Runs with r2SCAN in GPAW give the Fermi velocity and density of states near the Fermi level of 12 crystals of space group P4/mmm shown below. A prior relaxation with PBEsol supplies the structures used here. The calculations do not produce the mean atomic mass. The formula determines it.

| crystal | mean Fermi velocity (×10⁵ m/s) | mean atomic mass (u) | DOS within 0.2 eV of the Fermi level (states/eV per atom) |
|---|---|---|---|
| Al2Cu | 10.91 | 39.2 | 0.263 |
| TaNbC2 | 9.10 | 74.5 | 0.320 |
| In2SbP | 7.38 | 95.6 | 0.553 |
| Al2RhRu | 5.99 | 64.5 | 0.375 |
| FePt | 5.87 | 125.5 | 0.562 |
| Zn2TeS | 5.84 | 72.6 | 0.218 |
| FeNi | 5.68 | 57.3 | 0.545 |
| FePd | 5.67 | 81.1 | 0.573 |
| Al2CoRu | 4.78 | 53.5 | 0.455 |
| TiGa | 4.77 | 58.8 | 0.601 |
| TaVIr2 | 4.39 | 154.1 | 0.838 |
| Ti2CoMo | 2.71 | 62.7 | 0.984 |

Of all entries, Ti2CoMo shows the lowest Fermi velocity, 2.71 ×10⁵ m/s, and Al2Cu the highest Fermi velocity, 10.91 ×10⁵ m/s. A higher density of states near the Fermi level mostly comes with a lower Fermi velocity. Exceptions exist, among them In2SbP and Zn2TeS. The density of states near the Fermi level of In2SbP is higher (0.553 states/eV per atom versus 0.218 states/eV per atom), while its Fermi velocity is higher (7.38 ×10⁵ m/s versus 5.84 ×10⁵ m/s). A further exception involves FePt and Al2CoRu. Of the two, FePt has the higher density of states near the Fermi level (0.562 states/eV per atom versus 0.455 states/eV per atom) and yet the higher Fermi velocity (5.87 ×10⁵ m/s versus 4.78 ×10⁵ m/s).